# Tabulated densities of states near the Fermi level for crystals of space group P-3m1

For 10 crystals of space group P-3m1, the densities of states near the Fermi level were calculated with r2SCAN in Quantum ESPRESSO 7.5, and the results are collected in the following table. The crystal structures had been relaxed beforehand with PBEsol. The mean atomic mass is included for comparison. It is obtained from the formula rather than from the calculations.

<table>
<tr><th>crystal</th><th>DOS within 0.2 eV of the Fermi level (states/eV per atom)</th><th>mean atomic mass (u)</th></tr>
<tr><td>Ni2Pt</td><td>1.29</td><td>104.2</td></tr>
<tr><td>Re2W</td><td>0.81</td><td>185.4</td></tr>
<tr><td>TiAl2Pt3</td><td>0.49</td><td>114.5</td></tr>
<tr><td>VMoN2</td><td>0.46</td><td>43.7</td></tr>
<tr><td>HfW2CN2</td><td>0.43</td><td>97.7</td></tr>
<tr><td>TaVN2</td><td>0.39</td><td>65.0</td></tr>
<tr><td>TiAl2Co3</td><td>0.39</td><td>46.4</td></tr>
<tr><td>HfTi2N3</td><td>0.33</td><td>52.7</td></tr>
<tr><td>Co2PdSi6</td><td>0.24</td><td>43.6</td></tr>
<tr><td>Co2NiSi6</td><td>0.21</td><td>38.3</td></tr>
</table>

In general, a higher density of states near the Fermi level is accompanied by a higher mean atomic mass, although the relation is not strict. Comparison of VMoN2 with TaVN2 shows a departure from this pattern. The density of states near the Fermi level of VMoN2 is higher (0.46 states/eV per atom compared with 0.39 states/eV per atom), whereas its mean atomic mass is lower (43.7 u compared with 65.0 u).